# Table of band gaps for crystals of three elements

This page collects calculated band gaps for 8 crystals of three elements. The calculations were carried out in PySCF at the WC level. All structures had been relaxed beforehand, with PBE. Unlike the other columns, the mean atomic mass follows directly from the formula.

| crystal | mean atomic mass (u) | band gap (eV) |
|---|---|---|
| AlBN2 (P3m1) | 16.45 | 3.9 |
| CsNaS (P4/nmm) | 62.65 | 2.3 |
| Zr2GeO6 (P-3m1) | 39.01 | 2.0 |
| BaTiO3 (P4mm) | 46.64 | 1.7 |
| RbHgF3 (cubic perovskite) | 68.61 | 0.4 |
| Ga2SbAs (P3m1) | 84.03 | 0.0 |
| Ga2SbN (P3m1) | 68.80 | 0.0 |
| Ga2SbP (P3m1) | 73.05 | 0.0 |

The mean band gap is 0.0 eV for the 3 crystals that contain gallium and 2.1 eV for all others. A tendency can be seen for the mean atomic mass to be lower in crystals whose band gap is larger. This does not hold for every pair. CsNaS has a larger band gap than Zr2GeO6 (2.3 eV against 2.0 eV), but a higher mean atomic mass (62.65 u against 39.01 u).

Measured band gaps are usually larger than those calculated with WC.